## Mean nearest-neighbour distance, bulk modulus and shear modulus for crystals of two elements

The table holds calculated mean nearest-neighbour distance, bulk modulus and shear modulus. It covers 8 crystals of two elements. The method is RPBE, and the program is the unnamed code.

\begin{tabular}{lrrrr}
\hline
crystal & structure & mean nearest-neighbour distance (Å) & bulk modulus (GPa) & shear modulus (GPa) \\
\hline
LaAs & P6\_3/mmc & 3.0390 & 47 & 12.79 \\
GaAs & zinc blende & 2.5132 & 54 & 38.82 \\
LaAs & rock salt & 3.1242 & 61 & 38.15 \\
AlAs & zinc blende & 2.4992 & 63 & 39.53 \\
BAs & zinc blende & 2.0963 & 125 & 122.59 \\
ZrO2 & Pca2\_1 & 2.0779 & 143 & 81.97 \\
ZrO2 & I4\_1/amd & 2.0959 & 164 & 40.21 \\
ZrO2 & P4\_2/mnm & 2.1264 & 183 & 90.71 \\
\hline
\end{tabular}

The mean nearest-neighbour distances mostly run against the shear moduli. A crystal with a higher shear modulus usually has a smaller mean nearest-neighbour distance. BAs and ZrO2 (Pca2_1) run against this tendency. The shear modulus of BAs is higher, at 122.59 GPa against 81.97 GPa. Yet its mean nearest-neighbour distance is larger, at 2.0963 Å against 2.0779 Å. In BAs 2.0963 Å, AlAs 2.4992 Å, GaAs 2.5132 Å, one element goes down its group of the periodic table. The mean nearest-neighbour distance increases steadily along the series.